All entries in the table below, the maximum zone-centre phonon frequency without LO shift and minimum optical phonon frequency of 6 crystals that contain aluminium, are results of calculations with revPBE performed in VASP.

\begin{tabular}{lrr}
\hline
crystal & max. phonon at Γ, no LO shift (cm⁻¹) & min. optical phonon at Γ (cm⁻¹) \\
\hline
AlRh (WC type) & 348.3 & 221.63 \\
AlB2 (P6/mmm) & 971.4 & 282.15 \\
GaAl3N4 (Pm-3m) & 653.1 & 216.36 \\
AlN (wurtzite) & 700.1 & 236.72 \\
Al2SbAs (P-4m2) & 344.4 & 81.00 \\
AlAg (WC type) & 238.6 & 118.74 \\
\hline
\end{tabular}

The maximum zone-centre phonon frequency without LO shift spans a range from 238.6 cm⁻¹ for AlAg to 971.4 cm⁻¹ for AlB2. There is a general tendency for the minimum optical phonon frequency to be higher where the maximum zone-centre phonon frequency without LO shift is higher. Compare GaAl3N4 with AlRh. Although GaAl3N4 has the higher maximum zone-centre phonon frequency without LO shift (653.1 cm⁻¹ versus 348.3 cm⁻¹), its minimum optical phonon frequency of 216.36 cm⁻¹ is lower than that of AlRh, which is 221.63 cm⁻¹. With a maximum zone-centre phonon frequency without LO shift of 348.3 cm⁻¹ for AlRh and 344.4 cm⁻¹ for Al2SbAs, the two crystals are close in this respect, but their minimum optical phonon frequency values of 221.63 cm⁻¹ and 81.00 cm⁻¹ are clearly apart.